Computed surface energy and mean nearest-neighbour distance of films with (0001) faces

Here we list surface energy and mean nearest-neighbour distance for 15 films with (0001) faces. The calculations used PET-OMat-S and were run in UPET 0.3.1.

```
crystal         crystal structure    film  surface energy (J/m²)  mean nearest-neighbour distance (Å)
Mo3Sn(0001)              P6_3/mmc   4.7 Å                    1.5                               2.6604
Fe3Re(0001)              P6_3/mmc   4.0 Å                    2.7                               2.4036
TaSi2(0001)                P6_422  10.9 Å                    2.0                               2.5685
LiMg2(0001)              P6_3/mmc  22.7 Å                    0.6                               3.0590
Rb3As(0001)              P6_3/mmc  10.9 Å                    0.1                               3.6353
ReW3(0001)                   R-3m   5.4 Å                    3.2                               2.5508
Pd2Pt7(0001)                P-31m  20.3 Å                    1.4                               2.7810
TaCo3(0001)                  R-3m   4.1 Å                    2.4                               2.4710
Rh(0001)                      hcp   8.8 Å                    2.0                               2.6645
Na3Sb(0001)              P6_3/mmc  14.3 Å                    0.2                               3.1277
Ni3Sn(0001)              P6_3/mmc   8.4 Å                    1.4                               2.5476
ScCd3(0001)              P6_3/mmc   9.6 Å                    0.8                               3.0365
ZrFe6Ge4(0001)               R-3m   6.6 Å                    1.3                               2.5425
MnNiO3(0001)                  R-3  18.2 Å                    0.9                               1.9303
MnZn3(0001)              P6_3/mmc   6.5 Å                    0.9                               2.6947
```

ReW3(0001) has the highest surface energy in the table, 3.2 J/m². Rb3As(0001) has the lowest surface energy, 0.1 J/m². Sorting by surface energy roughly reverses the order by mean nearest-neighbour distance. Crystals with a higher surface energy mostly have a smaller mean nearest-neighbour distance. Compare TaSi2(0001) and MnNiO3(0001). TaSi2(0001) has the higher surface energy, 2.0 J/m² against 0.9 J/m². But its mean nearest-neighbour distance is larger, 2.5685 Å against 1.9303 Å.